### Computed effective hole mass and band gap across crystals that contain germanium

For 6 crystals that contain germanium, effective hole mass and band gap were computed with VASP 6.6.1 at the r2SCAN level and are collected below. The mean atomic mass is not a calculated result but follows from the formula.

\begin{tabular}{lrrrr}
\hline
crystal & structure & hole mass (mₑ) & mean atomic mass (u) & band gap (eV) \\
\hline
Ti2Pt2SiGe & R3m & 0.7 & 97.77 & 1.10 \\
Si7GeC8 & R3m & 0.6 & 22.83 & 1.72 \\
Ge3C5 & Cm & 0.4 & 34.74 & 1.11 \\
Ru2Ge3 & P-4c2 & 0.3 & 84.01 & 0.46 \\
Si11Ge & P3m1 & 0.2 & 31.80 & 0.57 \\
Si4Ge5Sn & Imm2 & 0.1 & 59.42 & 0.46 \\
\hline
\end{tabular}

The data show a tendency for effective hole mass to be larger where band gap is larger. This does not hold for Si7GeC8 and Ti2Pt2SiGe: Si7GeC8 has the larger band gap (1.72 eV against 1.10 eV), but its effective hole mass is smaller (0.6 mₑ against 0.7 mₑ). With a band gap of 1.10 eV, Ti2Pt2SiGe is close to Ge3C5 (1.11 eV). Their effective hole masses, however, are 0.7 mₑ and 0.4 mₑ.